**A table of computed change in volume per atom and distance to the site's neighbours for chlorine-doped crystals**

This table gives computed change in volume per atom and distance to the site's neighbours for 10 chlorine-doped crystals. The calculations used r2SCAN+D4 as implemented in the unnamed plane-wave code.

```
crystal      crystal structure                                                                defect  change in volume (%)  mean distance to neighbours (Å)
AlGaCu2S4                I-42m                                            Cl-doped, cell of 32 atoms                 1.960                            2.559
Li2Se             antifluorite                                            Cl-doped, cell of 48 atoms                −0.015                            2.721
Zn5CdTe3Se3               P3m1                                            Cl-doped, cell of 36 atoms                 1.533                            2.659
GaS                       R-3m  Cl-doped, +2.4% biaxial strain in the (0001) plane, cell of 64 atoms                −0.216                            2.550
Sb2TeSe                   P3m1                                            Cl-doped, cell of 48 atoms                 1.225                            2.948
Mg2BiAsO6                 Cmcm                                            Cl-doped, cell of 40 atoms                 3.457                            2.596
MgSe               zinc blende                                            Cl-doped, cell of 54 atoms                −0.088                            2.675
Ga2CuAsSe2               I-4m2                                            Cl-doped, cell of 30 atoms                 1.414                            2.623
Ga2TeSe                    R3m  Cl-doped, −0.5% biaxial strain in the (0001) plane, cell of 28 atoms                −0.372                            2.611
P2S7                       P-1                                            Cl-doped, cell of 36 atoms                 2.447                            2.600
```

Among these crystals, the change in volume per atom is largest for Cl-doped Mg2BiAsO6 (3.457 %). It is smallest for Cl-doped Ga2TeSe (−0.372 %). Knowing the distance to the site's neighbours of a crystal here does not indicate its change in volume per atom in any clear way. We separate the 6 crystals that contain selenium from the rest. Their mean change in volume per atom is 0.616 %, against 1.912 % for the others.